Band gap and ionisation energy for a set of films that contain nitrogen

Here we list band gap and ionisation energy for 6 films that contain nitrogen. The calculations used PW91 and were run in GPAW. The structures used here come from an earlier relaxation with PBEsol.

```
crystal,crystal structure,film,band gap (eV),ionisation energy (eV)
ScAlGaN3(110),I4mm,6.5 Å,1.49,4.3
AlBN2(11-20),P3m1,8.6 Å,2.75,5.2
AlIn5N6(10-10),P31m,10.4 Å,0.66,5.4
TaNO(100),C2/m,6.2 Å,2.41,7.4
Si3N4(0001),P6_3/m,5.8 Å,2.37,6.2
InN(11-20),wurtzite,7.1 Å,0.60,5.4
```

AlBN2(11-20) has the largest band gap in the table, 2.75 eV. InN(11-20) has the smallest band gap, 0.60 eV. Knowing the ionisation energy of a crystal here does not help predict its band gap.